Listed below are the density and volume per atom of 11 crystals that contain antimony, as calculated with PBEsol in VASP. The mean atomic mass is not a result of the calculations but follows directly from the chemical formula.

| crystal | structure | mean atomic mass (u) | density (g/cm³) | volume per atom (Å³) |
|---|---|---|---|---|
| Ni4CuAgSb2 | P4/mmm | 81.21 | 9.94 | 13.6 |
| NbFeSb | half-Heusler | 90.17 | 8.80 | 17.0 |
| AlInB2Sb4 | P222 | 81.31 | 6.56 | 20.6 |
| Al2InSbP2 | P3m1 | 58.75 | 3.93 | 24.8 |
| Al2GaSbAs2 | I-4m2 | 65.88 | 4.39 | 24.9 |
| AlIn4Sb2P3 | R3m | 82.27 | 4.92 | 27.8 |
| RbLuMg4Sb4 | P2/m | 84.47 | 4.87 | 28.8 |
| Ga6InSb7 | Imm2 | 98.96 | 5.59 | 29.4 |
| In4SbAs3 | Cm | 100.73 | 5.62 | 29.8 |
| AlGaIn2Sb4 | P-4m2 | 101.67 | 5.33 | 31.7 |
| K2La2BiSb | Pmm2 | 114.46 | 5.35 | 35.6 |

The volume per atom is largest for K2La2BiSb (35.6 Å³) and smallest for Ni4CuAgSb2 (13.6 Å³). A broad positive relation between volume per atom and mean atomic mass is seen: the crystals with a larger volume per atom mostly show a higher mean atomic mass. One deviation is seen for Al2GaSbAs2 compared with NbFeSb: the volume per atom is larger for Al2GaSbAs2 (24.9 Å³) than for NbFeSb (17.0 Å³), whereas the mean atomic mass of Al2GaSbAs2 (65.88 u) is lower than that of NbFeSb (90.17 u).